Lattice parameter a and density of crystals of the CsCl type from calculation

Calculations with PET-OMAD-S in UPET 0.3.1 supplied the lattice parameter a and density shown here for 12 crystals of the CsCl type. Only the formula is needed for the mean atomic mass, so it is not a result of the calculations.

```
crystal  a (Å)  mean atomic mass (u)  density (g/cm³)
AuIr     3.141                   195            20.86
TaW      3.209                   182            18.33
NbPt     3.211                   144            14.45
LuRu     3.287                   138            12.91
HfNb     3.374                   136            11.73
CuAu     3.047                   130            15.29
ZnPt     3.029                   130            15.57
BaCd     4.152                   125             5.79
VW       3.052                   117            13.72
TiRe     3.083                   117            13.26
MgHg     3.435                   112             9.21
RbCl     3.887                    60             3.42
```

At 4.152 Å, the lattice parameter a of BaCd is the largest listed. ZnPt sits at the other end with 3.029 Å. Lattice parameter a and density tend to move in opposite directions here: where the lattice parameter a is larger, the density is usually lower. AuIr and CuAu run against this tendency: AuIr has the larger lattice parameter a of the two (3.141 Å against 3.047 Å), yet its density is higher (20.86 g/cm³ against 15.29 g/cm³).